The table lists the defect formation energy, maximum shift of a host atom and outward shift of the neighbours of 16 carbon vacancies in crystals that contain carbon. All values were calculated with PBEsol in GPAW 26.7.0.

| crystal | crystal structure | defect | defect formation energy (eV) | max. shift of a host atom (Å) | mean outward shift of neighbours (Å) |
|---|---|---|---|---|---|
| WMoC2 | Pmm2 | C vacancy (next to 4 Mo and 2 W), cell of 31 atoms | 2.48 | 0.03 | 0.016 |
| Ta3WC2 | P3m1 | C vacancy (next to 3 Ta and 3 W), cell of 23 atoms | 2.66 | 0.04 | 0.002 |
| TiTa2C3 | Immm | C vacancy (site 2 of 2), cell of 29 atoms | 0.56 | 0.11 | 0.089 |
| TiSi4C5 | P3m1 | C vacancy (site 3 of 5), cell of 39 atoms | 1.63 | 0.12 | -0.105 |
| SiSn3C4 | P-43m | C vacancy, cell of 31 atoms | 1.53 | 0.13 | -0.051 |
| Si4SnC5 | Cm | C vacancy (site 4 of 5), cell of 29 atoms | 4.34 | 0.14 | -0.005 |
| SiSnC2 | P3m1 | C vacancy (site 4 of 6), cell of 35 atoms | -0.05 | 0.15 | -0.109 |
| Si5SnC6 | Pm | C vacancy (site 5 of 6), cell of 23 atoms | 1.30 | 0.18 | -0.041 |
| Si2PbC3 | P6_3mc | C vacancy (next to 4 Si), cell of 35 atoms | 3.34 | 0.24 | 0.014 |
| B4C | R-3m | C vacancy (2-fold site), cell of 29 atoms | 0.48 | 0.25 | 0.247 |
| Ge7C | R3m | C vacancy, −1.6% biaxial strain in the (111) plane, cell of 31 atoms | 1.72 | 0.25 | -0.235 |
| Ge3C | P-6m2 | C vacancy, cell of 31 atoms | 2.13 | 0.30 | 0.180 |
| Si6GeSn2C7 | P3m1 | C vacancy (site 7 of 7), cell of 47 atoms | 3.66 | 0.39 | -0.065 |
| Si5PbC6 | Pm | C vacancy (site 1 of 6), cell of 23 atoms | 1.62 | 0.51 | 0.176 |
| Si3Ge2C | Imm2 | C vacancy, cell of 29 atoms | 0.49 | 0.58 | -0.110 |
| Si4GeSnC4 | P3m1 | C vacancy (site 3 of 4), cell of 29 atoms | 2.66 | 0.83 | -0.173 |

No clear link between the defect formation energy and the outward shift of the neighbours can be seen here. At the top of the range in defect formation energy stands the C vacancy in Si4SnC5, with 4.34 eV. At the bottom stands the C vacancy in SiSnC2, with -0.05 eV. The pure elements serve as the source and sink of atoms. The defects themselves are neutral.